# Computed band gaps for crystals that contain lead

The band gaps of 8 crystals that contain lead were calculated with LDA in the unnamed code, and the results are collected in the following table. Of the quantities in the table, the mean atomic mass alone is fixed by the formula and is not a calculated result.

\begin{tabular}{lrr}
\hline
crystal & mean atomic mass (u) & band gap (eV) \\
\hline
PbO2 (I-42d) & 79.73 & 0.3 \\
PbO2 (rutile) & 79.73 & 0.0 \\
CsPbCl3 (R-3m) & 89.29 & 0.3 \\
PbO (Pbcm) & 111.60 & 2.0 \\
PbS (rock salt) & 119.63 & 0.1 \\
PbSe2 (fluorite) & 121.71 & 0.0 \\
PbSe (Pm-3m) & 143.09 & 0.0 \\
Pb2TeS (Cm) & 143.51 & 0.5 \\
\hline
\end{tabular}

The mean atomic mass shows no systematic dependence on the band gap for these crystals. For the crystals that contain oxygen, 3 in number, the band gap averages 0.8 eV. The others average 0.2 eV.